Calculations with r2SCAN in VASP supply the band gaps of 10 crystals that contain sodium, which the following table sets side by side. All calculations start from crystal structures that PBEsol has already relaxed. The mean atomic mass does not come from the calculations. It follows directly from the chemical formula.

```
crystal,structure,band gap (eV),mean atomic mass (u)
BaNaSnBiO6,F-43m,0.000,58.40
Na2PdH4,I4/mmm,2.504,22.35
NaCoO2,R-3m,1.694,28.48
NaAgO,half-Heusler,0.000,48.95
NaSrAs,P-62m,1.536,61.84
Na3SbO3,I-43m,3.363,34.10
Na2S,Pnma,2.949,26.01
NaLaTa2O6,P4/mmm,0.000,61.98
Ba6NaLiN2,P-6m2,0.000,88.19
NaScZr2O6,Pmm2,3.480,34.64
```

NaSrAs and NaLaTa2O6 have nearly the same mean atomic mass, 61.84 u and 61.98 u, but clearly different band gaps, 1.536 eV and 0.000 eV. Crystals with a higher mean atomic mass mostly have a smaller band gap. With a mean atomic mass of 34.64 u, NaScZr2O6 outranks Na2PdH4 at 22.35 u. Its band gap, however, comes out larger: 3.480 eV for NaScZr2O6 against 2.504 eV for Na2PdH4. A further counterexample comes from NaSrAs and NaAgO. NaSrAs carries the higher mean atomic mass (61.84 u against 48.95 u), and still its band gap comes out larger, at 1.536 eV compared with 0.000 eV for NaAgO.